The values in the following table are the minimum direct gaps of 9 crystals of space group P-6m2. I obtained them from PBE calculations carried out in GPAW. Before these calculations I relaxed the crystal structures with a different method, PBEsol. Of the quantities listed, only the mean atomic mass is not a calculated value, because it is given by the formula.

```
crystal	mean atomic mass (u)	minimum direct gap (eV)
Sc2GaInS6	47	0.3
Sc2AlAs2P	50	0.4
CsSr2AsI2	106	0.6
RbSr2AsI2	98	0.8
NaSr2AsI2	88	0.9
KSr2AsI2	91	1.0
LiScS2	29	1.0
CdPb4S5	110	1.2
Sc3InN4	38	1.3
```

The minimum direct gap does not follow the mean atomic mass in any clear way here. The minimum direct gap changes direction along the series NaSr2AsI2 0.9 eV, KSr2AsI2 1.0 eV, RbSr2AsI2 0.8 eV, CsSr2AsI2 0.6 eV, in which only one element moves down its group. The minimum direct gap ranges from 0.3 eV for Sc2GaInS6 to 1.3 eV for Sc3InN4.